Below are 18 crystals of two elements. For each, density of states near the Fermi level, bulk modulus and elastic constant C11 were computed with r2SCAN in the unnamed code.

```
crystal               DOS within 0.2 eV of the Fermi level (states/eV per atom)  bulk modulus (GPa)  C11 (GPa)
Zn2Ge (antifluorite)                                                       0.18                  74      92.72
ScAl (CsCl type)                                                           0.37                  82      99.58
YGa3 (Cu3Au type)                                                          0.38                  73     132.17
Gd2C (R-3m)                                                                0.42                  50     133.91
ZnAu (CsCl type)                                                           0.23                 136     141.97
TiAl (NiAs type)                                                           1.06                 113     149.80
LuAu (CsCl type)                                                           0.46                 106     156.96
Nb5Se4 (I4/m)                                                              0.51                 121     172.54
ThP (CsCl type)                                                            0.74                 110     196.97
TiZn2 (cubic Laves)                                                        0.42                 119     219.95
Cu4W (I4/m)                                                                0.64                 196     260.59
NbC (zinc blende)                                                          0.43                 216     305.62
Ti2N (rutile)                                                              0.45                 217     309.19
V2Mo (cubic Laves)                                                         0.56                 226     339.92
AlRu (CsCl type)                                                           0.76                 222     350.49
Nb4W5 (P-3m1)                                                              0.54                 249     366.75
Ni8W (I4/mmm)                                                              1.18                 245     409.98
MoB2 (P6/mmm)                                                              0.48                 313     625.18
```

MoB2 has the highest elastic constant C11 in the table, 625.18 GPa. Zn2Ge has the lowest elastic constant C11, 92.72 GPa. Sort the rows by elastic constant C11, and the bulk modulus mostly rises along with it. One exception is ThP. Its elastic constant C11 is higher than that of ZnAu, 196.97 GPa against 141.97 GPa. Yet its bulk modulus is lower, 110 GPa against 136 GPa.